The minimum direct gaps of 16 crystals with the wurtzite structure were calculated with G0W0@LDA, using ABINIT 10.8.3, and are given in the table. Before these runs, each structure was relaxed with PBE. Mean atomic mass is taken from the formula alone.

| crystal | mean atomic mass (u) | minimum direct gap (eV) |
|---|---|---|
| BN | 12 | 10.20 |
| LiCl | 21 | 8.81 |
| BeS | 21 | 6.76 |
| AlN | 20 | 5.69 |
| SiC | 20 | 4.97 |
| BeTe | 68 | 3.72 |
| MgTe | 76 | 3.41 |
| AlP | 29 | 3.15 |
| AgCl | 72 | 2.94 |
| GaN | 42 | 2.93 |
| BAs | 43 | 2.68 |
| ZnO | 41 | 2.20 |
| CuCl | 49 | 1.56 |
| SnC | 65 | 1.42 |
| CuBr | 72 | 1.29 |
| InP | 73 | 1.02 |

Minimum direct gap spans from 1.02 eV for InP to 10.20 eV for BN. Crystals with a higher mean atomic mass mostly have a smaller minimum direct gap, with some exceptions. MgTe and CuCl go against this: MgTe has the higher mean atomic mass (76 u against 49 u) but the larger minimum direct gap (3.41 eV against 1.56 eV). Series with one element going down its group: BN 10.20 eV, AlN 5.69 eV, GaN 2.93 eV. Minimum direct gap falls at each step.